### The Young's modulus, mean nearest-neighbour distance and Poisson's ratio of crystals of space group Cm

The table lists 12 crystals of space group Cm with their Young's modulus, mean nearest-neighbour distance and Poisson's ratio. All values were calculated with PET-OMat-S in UPET.

| crystal | Young's modulus (GPa) | mean nearest-neighbour distance (Å) | Poisson's ratio |
|---|---|---|---|
| GaIn3Sb4 | 46.53 | 2.786 | 0.289 |
| Al3GaIn2Sb5As | 63.59 | 2.658 | 0.267 |
| GePb3C2 | 76.33 | 2.410 | 0.281 |
| Ni3Sn2Bi2 | 86.90 | 2.654 | 0.329 |
| Al4GaAs5 | 99.05 | 2.482 | 0.247 |
| Al4Ga4As3P5 | 110.37 | 2.404 | 0.246 |
| CoNiRu2Si8 | 149.12 | 2.340 | 0.345 |
| Sc4GaInN6 | 160.78 | 2.091 | 0.311 |
| Ni7PtSi8 | 166.50 | 2.302 | 0.333 |
| FeCo3Ni | 199.38 | 2.476 | 0.305 |
| Co4Ni2Ru | 244.89 | 2.473 | 0.270 |
| Hf5P2CN2 | 258.69 | 2.296 | 0.257 |

Crystals with a larger mean nearest-neighbour distance mostly have a lower Young's modulus. An exception to the trend: FeCo3Ni has a larger mean nearest-neighbour distance than Al4Ga4As3P5 (2.476 Å against 2.404 Å), but a higher Young's modulus (199.38 GPa against 110.37 GPa). Compare Al4GaAs5 (mean nearest-neighbour distance 2.482 Å, Young's modulus 99.05 GPa) with Co4Ni2Ru (mean nearest-neighbour distance 2.473 Å, Young's modulus 244.89 GPa). The mean nearest-neighbour distances nearly match, the Young's moduli do not.